This table lists the transverse speed of sound, longitudinal speed of sound and Poisson's ratio of 12 crystals of space group Cm that contain nitrogen, which I calculated with MACE-MPA-0 in MACE 0.3.16. These results do not establish that all of the crystals can be produced. Some of them have so far only been described on paper.

```
crystal,transverse speed of sound (km/s),longitudinal speed of sound (km/s),Poisson's ratio
Zr2Hf4C3N3,4.0,6.78,0.23
Sc2AlGa3N6,4.0,7.26,0.28
AlGa2SbN2,2.1,3.80,0.29
AlGaIn3N5,3.3,6.14,0.30
Ta3VN5,3.0,5.68,0.31
GaIn5As5N,2.0,3.97,0.32
GaIn5AsN5,2.5,4.90,0.33
YScC3N6,3.6,7.39,0.34
TaVN,2.8,5.71,0.34
HfTaNb5N7,2.9,6.48,0.37
TiTaNb5N7,3.0,6.77,0.38
ZrTaNb5N7,2.9,6.70,0.38
```

I find the highest longitudinal speed of sound for YScC3N6 (7.39 km/s) and the lowest longitudinal speed of sound for AlGa2SbN2 (3.80 km/s). As a rule, the longitudinal speed of sound is higher where the transverse speed of sound is higher, though not in every case. Compare AlGaIn3N5 with ZrTaNb5N7. With 3.3 km/s against 2.9 km/s, AlGaIn3N5 has a higher transverse speed of sound, yet its longitudinal speed of sound of 6.14 km/s is lower than the 6.70 km/s of ZrTaNb5N7. For the 5 crystals that contain gallium, the longitudinal speed of sound averages 5.21 km/s, against 6.50 km/s for the remaining ones. The longitudinal speed of sound falls at each step along TiTaNb5N7 6.77 km/s, ZrTaNb5N7 6.70 km/s, HfTaNb5N7 6.48 km/s, where one element moves down its group.